The 13 crystals that contain sodium in this table are compared by net spin moments per atom. The calculations used HSE06 and were run in the unnamed code. All calculations used structures previously relaxed with PBEsol. Unlike the calculated properties, the mean atomic mass requires nothing beyond the formula.

| crystal | structure | net moment per atom (μB) | mean atomic mass (u) |
|---|---|---|---|
| NaNiO2 | R-3m | 0.25 | 28 |
| K2Na4MnCl8 | I4/mmm | 0.33 | 34 |
| KNaMnF4 | I4mm | 0.00 | 28 |
| NaVSe2 | R-3m | 0.50 | 58 |
| Na2Cu2WO6 | C2/m | 0.00 | 41 |
| Na6MnO4 | P6_3mc | 0.45 | 23 |
| K4Na2MnCl8 | I4/mmm | 0.33 | 36 |
| NaCr2AgF8 | Immm | 0.50 | 32 |
| NaMnP | P4/nmm | 0.91 | 36 |
| Na6VWO8 | P2 | 0.06 | 31 |
| KNaFeF4 | I4mm | 0.00 | 28 |
| Na2MnN2 | P-3m1 | 0.48 | 26 |
| NaRuO2 | R-3m | 0.25 | 39 |

Knowing the net spin moment per atom of a crystal in this table does not allow a useful estimate of its mean atomic mass.